Listed below are 12 crystals that contain vanadium with their net spin moment per atom and density of states near the Fermi level. The values were calculated in CP2K 2026.2 at the PBEsol level. All crystals were taken in structures that had already been relaxed with r2SCAN.

```
crystal                   net moment per atom (μB)  DOS within 0.2 eV of the Fermi level (states/eV per atom)
V6AlSn (Pm-3)                                 0.00                                                        1.7
Nb2VCN2 (I4mm)                                0.00                                                        0.7
SrVO3 (cubic perovskite)                      0.05                                                        0.3
Ba2VPN4 (P4mm)                                0.11                                                        0.2
Ca2VO4 (I4/mmm)                               0.11                                                        0.3
Sr2VO4 (I4/mmm)                               0.12                                                        0.3
VPb2O4 (I4/mmm)                               0.14                                                        0.3
TiVO4 (I-4m2)                                 0.16                                                        0.5
TaVN2 (P4/mmm)                                0.30                                                        0.7
VO2 (P4_2/mnm)                                0.33                                                        0.5
VCrO3 (R3c)                                   1.00                                                        0.7
VMnO3 (R3c)                                   1.20                                                        0.6
```

The density of states near the Fermi level and the net spin moment per atom appeared unrelated across the table.